## The maximum zone-centre phonon frequency without LO shift and density of states near the Fermi level of crystals of space group R3m that contain tin

This table gathers the maximum zone-centre phonon frequency without LO shift and density of states near the Fermi level of 9 crystals of space group R3m that contain tin, all computed at the PBEsol level with the unnamed plane-wave code.

| crystal | max. phonon at Γ, no LO shift (cm⁻¹) | DOS within 0.2 eV of the Fermi level (states/eV per atom) |
|---|---|---|
| Si3GeSn2C4 | 816.2 | 0.11 |
| SnC | 649.4 | 0.09 |
| Si2GeSn | 431.0 | 0.07 |
| Si4GeSn5 | 370.9 | 0.19 |
| Hf2GeSn | 220.9 | 0.50 |
| CuAgSn | 191.2 | 0.33 |
| GaAgSn | 163.2 | 0.39 |
| AgAuSn | 148.3 | 0.31 |
| InAgSn | 124.5 | 0.42 |

Crystals with a higher density of states near the Fermi level tend, on the whole, to have a lower maximum zone-centre phonon frequency without LO shift. One departure from the rule concerns Hf2GeSn and AgAuSn. Although Hf2GeSn has the higher density of states near the Fermi level (0.50 states/eV per atom, compared with 0.31 states/eV per atom), its maximum zone-centre phonon frequency without LO shift of 220.9 cm⁻¹ is higher than the 148.3 cm⁻¹ of AgAuSn. The 3 crystals that contain silicon have a mean density of states near the Fermi level of 0.12 states/eV per atom, the others one of 0.34 states/eV per atom. Of all the entries, Hf2GeSn shows the highest density of states near the Fermi level and Si2GeSn the lowest: 0.50 states/eV per atom against 0.07 states/eV per atom.